**Gap between filled and empty levels and maximum atomic spin moment for a set of point defects in crystals that contain oxygen**

For 15 point defects in crystals that contain oxygen, we collect here the gap between filled and empty levels and maximum atomic spin moment as obtained from LDA+U calculations carried out in SIESTA 5.4.2. The crystal structures entering these calculations had been relaxed with r2SCAN in a prior step.

```
crystal,crystal structure,defect,gap between filled and empty levels (eV),max. spin moment of an atom (μB)
MgMnO2,C2/m,"Fe-doped, cell of 32 atoms",1.93,4.590
MnAl2O4,spinel,"Fe-doped, cell of 28 atoms",1.88,4.489
Ba2CoO4,Pnma,"O interstitial, cell of 29 atoms",0.86,3.055
CoCO3,R-3c,"In-doped, cell of 40 atoms",0.00,2.580
YCuO2,R-3m,"Co-doped, cell of 28 atoms",2.11,1.976
Zr2HfTiO8,I-42m,"Nb-doped, cell of 60 atoms",0.52,0.706
HfTiO4,Pmc2_1,"Hf interstitial, cell of 25 atoms",0.46,0.696
Mg3ZnO4,C2/m,"Cu-doped, cell of 32 atoms",1.23,0.652
YNbO4,P2/c,"Zr-doped, cell of 24 atoms",0.03,0.533
SrCu2O2,I4_1/amd,25% N,0.00,0.352
LiNbO3,R-3,"Hg-doped, cell of 40 atoms",0.00,0.287
ScInCu2O4,P-3m1,"N-doped, cell of 32 atoms",0.00,0.264
LiTaO3,R3c,"Ni-doped, cell of 40 atoms",0.00,0.262
TiZnO3,R3c,"Bi-doped, cell of 40 atoms",0.00,0.151
BaCu2O2,I4_1/amd,"Cs-doped, cell of 30 atoms",0.00,0.143
```

Crystals with a larger maximum atomic spin moment tend to have a larger gap between filled and empty levels as well. An example of an exception is provided by In-doped CoCO3 and Cu-doped Mg3ZnO4. The maximum atomic spin moment is larger for In-doped CoCO3 (2.580 μB) than for Cu-doped Mg3ZnO4 (0.652 μB), but the gap between filled and empty levels is smaller for In-doped CoCO3, at 0.00 eV against 1.23 eV. Another exception is found in Fe-doped MnAl2O4 and Co-doped YCuO2. Here Fe-doped MnAl2O4 has the larger maximum atomic spin moment, 4.489 μB against 1.976 μB for Co-doped YCuO2, while its gap between filled and empty levels of 1.88 eV is smaller than that of Co-doped YCuO2, which is 2.11 eV.